The volume per atom and density of crystals of space group P4/mmm that contain carbon

The table below gives the volume per atom and density of 13 crystals of space group P4/mmm that contain carbon, calculated with r2SCAN in the unnamed plane-wave code. The mean atomic mass requires no calculation, being determined by the formula.

| crystal | mean atomic mass (u) | volume per atom (Å³) | density (g/cm³) |
|---|---|---|---|
| K4Cd2CS2 | 50.82 | 26.728 | 3.157 |
| Na4Cd2CS2 | 43.66 | 20.673 | 3.507 |
| Li4Cd2CS2 | 36.52 | 15.564 | 3.897 |
| Rb4Cd2CS2 | 71.42 | 29.972 | 3.957 |
| Sr6TeCN2 | 69.33 | 25.872 | 4.450 |
| Ti6AlInC2 | 45.30 | 14.793 | 5.085 |
| TiVC2 | 30.71 | 9.476 | 5.381 |
| TiMoC2 | 41.96 | 10.167 | 6.853 |
| ZrHfSiC | 77.45 | 16.071 | 8.003 |
| HfNbSiC | 77.87 | 14.926 | 8.663 |
| Ta2NbVC4 | 69.22 | 10.710 | 10.733 |
| Hf3WC4 | 95.92 | 11.850 | 13.442 |
| TaWC2 | 97.20 | 10.732 | 15.040 |

The values of volume per atom span the interval between TiVC2, with 9.476 Å³, and Rb4Cd2CS2, with 29.972 Å³. There is a general tendency for a larger volume per atom to be accompanied by a lower density. The tendency does not hold for Hf3WC4 and TiVC2. Here the crystal with the larger volume per atom, Hf3WC4 (11.850 Å³ against 9.476 Å³), has the higher density (13.442 g/cm³ against 5.381 g/cm³). Hf3WC4 is denser than TiVC2 even though each of its atoms occupies more volume. Its atoms are heavier on average (95.92 u compared with 30.71 u), and as density is the mean atomic mass over the volume per atom, this is what decides it. The volume per atom grows with every step down the group, as the series Li4Cd2CS2 15.564 Å³, Na4Cd2CS2 20.673 Å³, K4Cd2CS2 26.728 Å³, Rb4Cd2CS2 29.972 Å³ shows. The 4 crystals that contain cadmium have a mean volume per atom of 23.234 Å³, against 13.844 Å³ for the rest.